**Estimated Vickers hardness, elastic constant C44, bulk modulus and Poisson's ratio for a set of crystals that contain arsenic**

Table entries give the estimated Vickers hardness, elastic constant C44, bulk modulus and Poisson's ratio for 11 crystals that contain arsenic. These values come from PET-MAD-S 1.6 calculations carried out in UPET.

```
crystal       structure  estimated Vickers hardness (GPa)  C44 (GPa)  bulk modulus (GPa)  Poisson's ratio
Ga7AsP6             R3m                              7.27         43                75.8           0.2377
AlGa2AsP2          P3m1                              6.84         40                73.7           0.2450
Ga4InAsP4           R3m                              6.42         37                71.6           0.2521
Ga7As6P              R3                              6.22         37                64.6           0.2369
GaAs        zinc blende                              6.16         52                62.8           0.2330
InBSbAs            P3m1                              5.95         30                66.6           0.2530
Ga4SbAs3          P-43m                              5.76         49                59.2           0.2350
Ga5Sb4As          I-4m2                              4.87         42                51.8           0.2422
Al5Sb3As2           R3m                              4.71         29                56.2           0.2658
Al7Sb6As            R3m                              4.24         25                52.9           0.2743
AlIn2SbAs2        I-4m2                              4.16         36                56.4           0.2898
```

The elastic constant C44 ranges from 25 GPa for Al7Sb6As to 52 GPa for GaAs. A higher elastic constant C44 usually goes together with a lower Poisson's ratio in this table. Ga5Sb4As and Ga7As6P run against this tendency. Ga5Sb4As has the higher elastic constant C44 (42 GPa against 37 GPa), yet its Poisson's ratio is higher (0.2422 against 0.2369). AlIn2SbAs2 and Al5Sb3As2 form a second exception. AlIn2SbAs2 has the higher elastic constant C44 of the two, at 36 GPa against 29 GPa. Its Poisson's ratio, however, is higher than that of Al5Sb3As2, at 0.2898 against 0.2658. The 7 crystals that contain gallium have a mean elastic constant C44 of 43 GPa. For the others, the mean is 30 GPa.